**Calculated ionisation energy, electron affinity and band gap of films with (11-20) faces**

For 11 films with (11-20) faces, ionisation energy, electron affinity and band gap were calculated with r2SCAN using VASP 6.6.1. The results are given below. All structures were first relaxed with PBEsol and then used as input.

<table>
<tr><th>crystal</th><th>crystal structure</th><th>film</th><th>ionisation energy (eV)</th><th>electron affinity (eV)</th><th>band gap (eV)</th></tr>
<tr><td>GaInBiAs(11-20)</td><td>R3m</td><td>11.0 Å</td><td>4.6</td><td>3.963</td><td>0.6</td></tr>
<tr><td>Hg5Ge3Sn2S5(11-20)</td><td>–</td><td>9 Å, Sn at the surface</td><td>4.7</td><td>3.936</td><td>0.8</td></tr>
<tr><td>AlBN2(11-20)</td><td>–</td><td>7 Å, Al at the surface</td><td>5.1</td><td>2.234</td><td>2.9</td></tr>
<tr><td>Ga2SbAs(11-20)</td><td>R3m</td><td>4.2 Å</td><td>5.2</td><td>3.759</td><td>1.5</td></tr>
<tr><td>AlGaSbAs(11-20)</td><td>P3m1</td><td>6.3 Å</td><td>5.3</td><td>4.557</td><td>0.7</td></tr>
<tr><td>Al5Ga3In2N10(11-20)</td><td>–</td><td>8 Å, In at the surface</td><td>5.3</td><td>3.622</td><td>1.7</td></tr>
<tr><td>Al3In2AsP4(11-20)</td><td>R3m</td><td>6.0 Å</td><td>5.7</td><td>4.874</td><td>0.8</td></tr>
<tr><td>AlGa4P5(11-20)</td><td>R3m</td><td>7.7 Å</td><td>5.7</td><td>4.200</td><td>1.5</td></tr>
<tr><td>Cd5SeS4(11-20)</td><td>R3m</td><td>6.2 Å</td><td>6.0</td><td>3.911</td><td>2.1</td></tr>
<tr><td>CdO(11-20)</td><td>wurtzite</td><td>7.2 Å</td><td>6.1</td><td>5.118</td><td>1.0</td></tr>
<tr><td>MgCdS2(11-20)</td><td>–</td><td>8 Å, S at the surface</td><td>6.6</td><td>3.632</td><td>2.9</td></tr>
</table>

The data show a tendency for electron affinity to decrease as band gap increases: entries with a larger band gap mostly have a smaller electron affinity. CdO(11-20) and GaInBiAs(11-20) do not follow this tendency. CdO(11-20) has the larger band gap (1.0 eV against 0.6 eV), but its electron affinity is larger (5.118 eV against 3.963 eV). A second exception is AlGa4P5(11-20) against Hg5Ge3Sn2S5(11-20): the band gap of AlGa4P5(11-20) is larger (1.5 eV against 0.8 eV), yet its electron affinity is larger (4.200 eV against 3.936 eV). The 4 crystals that contain arsenic have a mean band gap of 0.9 eV. For the others the mean is 1.8 eV.